This entry collects band gap and mean nearest-neighbour distance of 7 crystals that contain thallium. We calculated everything with PBE, using CP2K. Mean atomic mass comes straight from the formula, not from the calculations.

```
crystal         structure  mean atomic mass (u)  band gap (eV)  mean nearest-neighbour distance (Å)
Tl4Br3Cl             Cmmm                 136.6           2.00                                 3.46
TlF3                 R-3c                  65.3           1.72                                 2.22
Ga2Tl2Te3Se          Cmcm                 126.2           0.55                                 2.80
Al4Tl4SbAs3P4        P3m1                  87.2           0.00                                 2.55
Tl4Pt               Im-3m                 202.5           0.00                                 2.93
Na4Tl3Cd            P-4m2                 102.2           0.00                                 3.26
LaTl3          Cu3Au type                 188.0           0.00                                 3.48
```

The mean nearest-neighbour distance runs from 2.22 Å for TlF3 up to 3.48 Å for LaTl3. There is a general tendency for a higher mean atomic mass to come with a larger mean nearest-neighbour distance. Compare Tl4Pt with Tl4Br3Cl: mean atomic mass is 202.5 u and 136.6 u, mean nearest-neighbour distance is 2.93 Å and 3.46 Å. So Tl4Pt has the higher mean atomic mass but the smaller mean nearest-neighbour distance.